**Crystals that contain germanium, with density of states near the Fermi level, volume per atom, formation energy and density**

Here are 6 crystals that contain germanium. The density of states near the Fermi level, volume per atom, formation energy and density in each row come from AM05 calculations run in VASP 6.6.1.

```
crystal    structure  DOS within 0.2 eV of the Fermi level (states/eV per atom)  volume per atom (Å³)  formation energy (eV/atom)  density (g/cm³)
Mo3Si5Ge          Cm                                                      0.092                 13.44                       -0.58             6.88
SiGe           I-4m2                                                      0.353                 16.56                        0.22             5.05
TiVGe         I4/mmm                                                      0.564                 14.62                       -0.63             6.49
TiCoGe2       Pmn2_1                                                      0.590                 13.90                       -0.37             7.53
TiIrGe2       Pmn2_1                                                      0.624                 15.81                       -0.46            10.12
Mn3Ge     Cu3Au type                                                      1.114                 11.56                       -0.07             8.52
```

The density of states near the Fermi level ranges from 0.092 states/eV per atom for Mo3Si5Ge up to 1.114 states/eV per atom for Mn3Ge. Crystals with a higher density of states near the Fermi level mostly have a higher density too. Compare SiGe and Mo3Si5Ge. The density of states near the Fermi level of SiGe is higher, 0.353 states/eV per atom against 0.092 states/eV per atom, but its density is lower: 5.05 g/cm³ against 6.88 g/cm³.